This table holds calculated Poisson's ratio and elastic constant C13 of 11 crystals of space group P3m1 that contain sulfur. Method: PET-OMAD-S+D3(BJ), program: UPET.

```
crystal      Poisson's ratio  C13 (GPa)
Al4Se3S                 0.25       15.1
Al2Ga5InS8              0.26       16.0
Al3GaTe2SeS             0.29       17.4
Zn3Te2S                 0.31       36.6
MgZn5Te3S3              0.33       39.4
MgBeHgS3                0.36       51.0
Zn2Cd4Se3S3             0.37       45.7
MgZnHgS3                0.37       47.9
Mg3Te2S                 0.38       30.7
Cd6TeSe3S2              0.39       42.3
MgCdHgS3                0.39       47.7
```

The highest elastic constant C13 belongs to MgBeHgS3 (51.0 GPa), the lowest to Al4Se3S (15.1 GPa). A higher Poisson's ratio is mostly found in crystals whose elastic constant C13 is higher. MgBeHgS3 does not fit this trend. Its elastic constant C13 is higher than that of Cd6TeSe3S2 (51.0 GPa against 42.3 GPa), yet its Poisson's ratio is lower (0.36 against 0.39). The tendency also fails for MgZn5Te3S3 and Mg3Te2S. With 39.4 GPa against 30.7 GPa, MgZn5Te3S3 has the higher elastic constant C13, while its Poisson's ratio is lower: 0.33 against 0.38.